All entries are calculated values: the minimum optical phonon frequency and band gap of 16 crystals that contain barium, computed with PBE using VASP 6.6.1.

\begin{tabular}{lrrr}
\hline
crystal & structure & min. optical phonon at Γ (cm⁻¹) & band gap (eV) \\
\hline
BaMgF4 & P4/mmm & -132.7 & 5.092 \\
BaSb2 & Pa-3 & -27.1 & 0.000 \\
BaCdBiF & P4/nmm & 20.9 & 0.187 \\
BaI2 & Pnma & 17.2 & 3.524 \\
Ba2CaMoO6 & I4/m & 28.0 & 2.207 \\
BaSrF4 & P4/mmm & 102.2 & 6.417 \\
Ba2TiO4 & I4/mmm & -168.5 & 1.793 \\
BaCaF4 & P4/mmm & 122.6 & 6.254 \\
BaO & NiAs type & 74.5 & 2.514 \\
BaZr2SnO6 & Amm2 & -84.6 & 3.170 \\
BaZn2B2 & I4/mmm & 94.5 & 0.000 \\
BaMgTi2O6 & Pmm2 & 116.4 & 2.562 \\
BaSrZr2O6 & R3m & -126.9 & 3.249 \\
Ba4TeSe3 & Pm-3m & 47.1 & 1.891 \\
BaZnNF & P4/nmm & 45.4 & 1.552 \\
BaCaYAsO6 & F-43m & -131.5 & 3.406 \\
\hline
\end{tabular}

BaCaF4 and Ba2TiO4 mark the two ends of the minimum optical phonon frequency range, at 122.6 cm⁻¹ and −168.5 cm⁻¹ respectively. No clear relation between band gap and minimum optical phonon frequency is apparent in this table. In the table, negative phonon frequencies stand for imaginary frequencies. Where they occur, the structure is not stable in the given form. These calculations say nothing about whether all of the crystals can be made, and some exist only on paper.